## Crystals that contain oxygen: maximum zone-centre phonon frequency without LO shift and Poisson's ratio

Calculations with MACE-MPA-0 in MACE provide the maximum zone-centre phonon frequency without LO shift and Poisson's ratio of the 12 crystals that contain oxygen gathered in the table below.

| crystal | structure | max. phonon at Γ, no LO shift (cm⁻¹) | Poisson's ratio |
|---|---|---|---|
| TiSiGe2O8 | Cmmm | 833.65 | 0.239 |
| Y3NbO7 | Cmcm | 865.77 | 0.275 |
| ZrSiSn2O8 | Cmm2 | 773.73 | 0.276 |
| SrAl2SnO6 | R3 | 702.73 | 0.278 |
| SnO2 | rutile | 706.26 | 0.290 |
| LaSc3O6 | R3 | 618.84 | 0.293 |
| LuSc2AlO6 | P-6m2 | 762.54 | 0.321 |
| SrCdSn2O6 | R3 | 584.28 | 0.328 |
| Sc2CuAgO4 | P-6m2 | 698.83 | 0.366 |
| CaHfO2 | R3m | 463.85 | 0.383 |
| ZnCdCu2O4 | P4/mmm | 520.34 | 0.387 |
| CaZnO2 | R3m | 481.45 | 0.390 |

A tendency can be seen between the two properties, in that a higher maximum zone-centre phonon frequency without LO shift usually comes with a lower Poisson's ratio. A departure from this tendency is seen for LuSc2AlO6 and SrAl2SnO6. Of the two, LuSc2AlO6 has the higher maximum zone-centre phonon frequency without LO shift, 762.54 cm⁻¹ compared with 702.73 cm⁻¹, whereas its Poisson's ratio, 0.321, is higher than the 0.278 of SrAl2SnO6.